### The Young's modulus and elastic constant C44 of crystals that contain lead

I ran MACE-MPA-0 calculations in MACE for 8 crystals that contain lead, and the table below gives the Young's modulus and elastic constant C44 that came out of them.

| crystal | Young's modulus (GPa) | C44 (GPa) |
|---|---|---|
| RbPbBr3 (cubic perovskite) | 18.88 | 3.4 |
| SnPb3O (Pm-3m) | 47.68 | 13.3 |
| RuPbSO2 (P4/mmm) | 60.39 | 14.8 |
| Ba3PbO (Pm-3m) | 50.84 | 20.5 |
| PbF2 (fluorite) | 65.08 | 22.0 |
| Pb4TeSeS2 (R3m) | 56.07 | 31.0 |
| Si9Pb (I-4m2) | 85.63 | 36.4 |
| Li2Mg2Pb2O5 (P-3m1) | 115.98 | 48.5 |

The highest Young's modulus belongs to Li2Mg2Pb2O5 and the lowest Young's modulus belongs to RbPbBr3, with values of 115.98 GPa and 18.88 GPa. The elastic constant C44 follows the Young's modulus fairly well, in the sense that crystals whose Young's modulus is higher mostly have a higher elastic constant C44 too. An example that does not follow the pattern is RuPbSO2, whose Young's modulus of 60.39 GPa exceeds the 50.84 GPa of Ba3PbO, while the elastic constant C44 of RuPbSO2 (14.8 GPa) is lower than that of Ba3PbO (20.5 GPa).